Here we collect calculated minimum direct gaps for 11 crystals that contain sulfur. The calculations used r2SCANh and were run in VASP 6.6.1. Before these calculations, the structures were relaxed with a different method, r2SCAN. Unlike the other columns, the mean atomic mass follows from the chemical formula and needs no calculation.

| crystal | structure | minimum direct gap (eV) | mean atomic mass (u) |
|---|---|---|---|
| Mg2SeS | P3m1 | 4.09 | 39.91 |
| ZnS | R3m | 3.45 | 48.72 |
| Zn5Se2S3 | R3m | 2.64 | 58.10 |
| CdS | zinc blende | 2.12 | 72.23 |
| Zn2Cd2SeS3 | R3m | 1.52 | 66.34 |
| Nb2Pd3S8 | Pbam | 1.48 | 58.58 |
| Mg2Zn2TeS3 | P3m1 | 1.22 | 50.39 |
| TlAgS | Pnma | 1.14 | 114.77 |
| Pb2SeS | R-3m | 1.03 | 131.36 |
| CuInS2 | P-4m2 | 1.01 | 60.62 |
| Sn2Sb2Te3S2 | Cm | 0.67 | 103.10 |

Mg2SeS has the largest minimum direct gap in the table (4.09 eV), and Sn2Sb2Te3S2 the smallest (0.67 eV). The minimum direct gap and the mean atomic mass tend to move in opposite directions here: a larger minimum direct gap usually comes with a lower mean atomic mass. CdS and Mg2Zn2TeS3 go against this trend. CdS has the larger minimum direct gap of the two (2.12 eV against 1.22 eV), yet its mean atomic mass (72.23 u) is higher than that of Mg2Zn2TeS3 (50.39 u).